The following table covers 12 point defects in crystals that contain aluminium. It shows their calculated maximum atomic spin moment and maximum gap near the Fermi level, obtained with mBJ in VASP 6.6.1. These results rest on structures relaxed with r2SCAN, which is another method than the one used here.

```
crystal,crystal structure,defect,max. spin moment of an atom (μB),max. gap near the Fermi level (eV)
InAlN2,R3m,"In vacancy, cell of 27 atoms",0.58,1.13
Sc2AlIn3N6,Pm,"Sc vacancy (site 1 of 2), cell of 23 atoms",0.51,1.16
Al2O3,R-3c,"Li-doped, cell of 40 atoms",0.44,6.95
AlPS4,I-4,"Al-on-P antisite, cell of 30 atoms",0.34,2.21
ScAlO3,R3c,"Sn-doped, cell of 40 atoms",0.32,3.96
AlGa5N6,P31m,5.56% C,0.32,2.69
MgAl2Ga2CdO8,Imm2,"Mg-on-Al antisite, cell of 28 atoms",0.30,4.47
AlBO3,R-3c,"Zn-doped, cell of 40 atoms",0.23,6.91
NaAlI4,Pnma,"I vacancy (site 1 of 3), cell of 23 atoms",0.19,2.79
AlN,zinc blende,"Cd-doped, cell of 54 atoms",0.16,3.76
Al3InO6,R3,"Al interstitial, cell of 41 atoms",0.14,3.92
Al3SbP2,Cc,"P vacancy (site 2 of 2), cell of 35 atoms",0.06,0.45
```

The maximum atomic spin moment does not follow the maximum gap near the Fermi level in any obvious way. Neither one rises or falls with the other across the table. For the maximum gap near the Fermi level, the two ends of the range are Li-doped Al2O3 and the P vacancy in Al3SbP2. Li-doped Al2O3 sits at the top with 6.95 eV, and the P vacancy in Al3SbP2 sits at the bottom with 0.45 eV. Although Li-doped Al2O3 and Zn-doped AlBO3 agree closely in maximum gap near the Fermi level (6.95 eV against 6.91 eV), they differ clearly in maximum atomic spin moment. The values are 0.44 μB and 0.23 μB.